The following table gives the band gap, density and volume per atom for 7 crystals that contain beryllium. The values are results of BLYP calculations run in VASP 6.6.1.

<table>
<tr><th>crystal</th><th>band gap (eV)</th><th>density (g/cm³)</th><th>volume per atom (Å³)</th></tr>
<tr><td>Be2SeS (P-4m2)</td><td>2.860</td><td>3.260</td><td>16.4</td></tr>
<tr><td>Be4Se3S (P-43m)</td><td>2.936</td><td>3.677</td><td>17.2</td></tr>
<tr><td>BeS (zinc blende)</td><td>3.487</td><td>2.285</td><td>14.9</td></tr>
<tr><td>Mg3BeTe4 (P-43m)</td><td>2.284</td><td>3.778</td><td>32.5</td></tr>
<tr><td>Be4SeS3 (P-43m)</td><td>3.004</td><td>2.798</td><td>15.7</td></tr>
<tr><td>BeSe (zinc blende)</td><td>3.006</td><td>4.051</td><td>18.0</td></tr>
<tr><td>NaBeAs (P6_3/mmc)</td><td>1.348</td><td>2.994</td><td>19.8</td></tr>
</table>

Among the entries, Mg3BeTe4 has the largest volume per atom, at 32.5 Å³, and BeS has the smallest volume per atom, at 14.9 Å³. Crystals with a larger volume per atom tend to have a smaller band gap, although the relation is not strict.

Against this tendency, BeSe has a larger volume per atom than Be2SeS (18.0 Å³ and 16.4 Å³) but a larger band gap (3.006 eV and 2.860 eV). A comparison of group means shows that the 4 crystals that contain sulfur average 16.1 Å³ in volume per atom, and the others 23.4 Å³.

The band gaps reported here are from BLYP, which usually gives smaller values than measurement. As is usual for BLYP, the volumes are expected to be slightly larger than measured ones and the densities slightly smaller.